### Table of mean nearest-neighbour distance and surface energy for films with (11-20) faces

We calculate the mean nearest-neighbour distance and surface energy of 12 films with (11-20) faces with MACE-MPA-0, using MACE, and collect the results in the table below.

| crystal | crystal structure | film | mean nearest-neighbour distance (Å) | surface energy (J/m²) |
|---|---|---|---|---|
| MgGeO3(11-20) | R-3 | 4.9 Å | 1.8722 | 1.15 |
| MoB2(11-20) | R-3m | 6.0 Å | 1.8964 | 2.91 |
| TaWN2(11-20) | P3m1 | 4.6 Å | 1.9722 | 1.27 |
| ZrHfCO(11-20) | R3m | 8.1 Å | 2.1907 | 2.11 |
| AlGa4P5(11-20) | R3m | 3.8 Å | 2.3116 | 0.69 |
| Mg3ZnS4(11-20) | P-6m2 | 6.3 Å | 2.4017 | 0.54 |
| Ca2IN(11-20) | R-3m | 7.5 Å | 2.5285 | 0.54 |
| GaInSbAs(11-20) | P3m1 | 4.4 Å | 2.5366 | 0.37 |
| CdSnP2(11-20) | R3m | 8.5 Å | 2.5376 | 0.40 |
| SrZn2SbAs(11-20) | P3m1 | 8.7 Å | 2.7019 | 0.50 |
| BaS(11-20) | NiAs type | 8.7 Å | 3.0666 | 0.54 |
| ThPb(11-20) | R-3m | 3.5 Å | 3.2454 | 0.93 |

- You can see a tendency for the mean nearest-neighbour distance to be smaller where the surface energy is higher.
- ThPb(11-20) does not fit this tendency: its surface energy is higher than that of GaInSbAs(11-20) (0.93 J/m² against 0.37 J/m²), yet its mean nearest-neighbour distance is larger, 3.2454 Å against 2.5366 Å.
- The trend also fails for ZrHfCO(11-20) and MgGeO3(11-20). Here ZrHfCO(11-20) reaches a higher surface energy than MgGeO3(11-20) does (2.11 J/m² and 1.15 J/m²), while the mean nearest-neighbour distance of ZrHfCO(11-20) is larger than that of MgGeO3(11-20) (2.1907 Å and 1.8722 Å).
- Of all entries, MoB2(11-20) shows the highest surface energy (2.91 J/m²) and GaInSbAs(11-20) the lowest (0.37 J/m²).